Table of surface energy and mean nearest-neighbour distance for films with (010) faces

What follows is a table of surface energy and mean nearest-neighbour distance for 8 films with (010) faces, computed with MACE 0.3.16 at the MACE-MPA-0+D3(BJ) level.

| crystal | crystal structure | film | surface energy (J/m²) | mean nearest-neighbour distance (Å) |
|---|---|---|---|---|
| Li2ZrO3(010) | C2/c | 13.6 Å | 2.5 | 2.0405 |
| SiGeN2O(010) | Cc | 5.6 Å | 1.9 | 1.6750 |
| Ga2InN3(010) | Cm | 15.0 Å | 1.7 | 1.9573 |
| LaSbO4(010) | Pbcn | 12.9 Å | 1.3 | 2.0382 |
| SiGeO4(010) | Cmmm | 6.1 Å | 1.2 | 1.7947 |
| In3AsPN(010) | Cm | 4.0 Å | 0.7 | 2.2467 |
| BiSbO4(010) | Cmmm | 7.4 Å | 0.5 | 2.0510 |
| ZnCdTe2(010) | Cm | 6.6 Å | 0.4 | 2.6725 |

Looking at the surface energy and the mean nearest-neighbour distance side by side, one tends to fall as the other rises: a higher surface energy mostly comes with a smaller mean nearest-neighbour distance. Set against SiGeO4(010), Li2ZrO3(010) breaks the pattern: with 2.5 J/m² its surface energy is higher than the 1.2 J/m² of SiGeO4(010), but with 2.0405 Å its mean nearest-neighbour distance is larger than the 1.7947 Å of SiGeO4(010).